Below are the lattice parameter a, width of the top valence band, density and c/a ratio of 7 crystals with the chalcopyrite structure. We calculated them with PBEsol, using the unnamed code.

| crystal | a (Å) | top valence band width (eV) | density (g/cm³) | c/a |
|---|---|---|---|---|
| AgInTe2 | 6.43 | 1.1 | 6.01 | 1.985 |
| GaAgSe2 | 5.92 | 1.0 | 5.73 | 1.877 |
| AgGaS2 | 5.65 | 0.9 | 4.79 | 1.858 |
| CdSiP2 | 5.64 | 0.9 | 4.02 | 1.860 |
| GaCuSe2 | 5.57 | 1.0 | 5.63 | 1.988 |
| ZnGeP2 | 5.42 | 1.5 | 4.22 | 1.974 |
| ZnSiP2 | 5.35 | 1.3 | 3.45 | 1.951 |

Here lattice parameter a and density mostly rise together. A larger lattice parameter a usually comes with a higher density. Compare AgGaS2 and GaCuSe2. AgGaS2 has the larger lattice parameter a, 5.65 Å against 5.57 Å. But its density, 4.79 g/cm³, is lower than the 5.63 g/cm³ of GaCuSe2.